### Crystals of two elements: calculated net spin moments per atom

Using VASP with revTPSS, net spin moments per atom were calculated for 8 crystals of two elements. The table gives the results. Structures used here were first relaxed at the PBEsol level. Mean atomic mass follows from the chemical formula alone and is given for comparison.

| crystal | structure | net moment per atom (μB) | mean atomic mass (u) |
|---|---|---|---|
| VBe12 | I4/mmm | 0.036 | 12.24 |
| CoO | R-3m | 0.000 | 37.47 |
| Fe4Co | I4/m | 2.340 | 56.46 |
| Mn3Ga | I4/mmm | 0.425 | 58.63 |
| MnZn4 | Im-3m | 0.000 | 63.29 |
| Fe2Pd | C2/m | 0.000 | 72.70 |
| NiAg | Cmmm | 0.161 | 83.28 |
| FePt | R-3m | 1.612 | 125.46 |

Here the net spin moment per atom gives no useful hint about the mean atomic mass. The 3 crystals that contain iron have a mean net spin moment per atom of 1.317 μB. The others average 0.124 μB.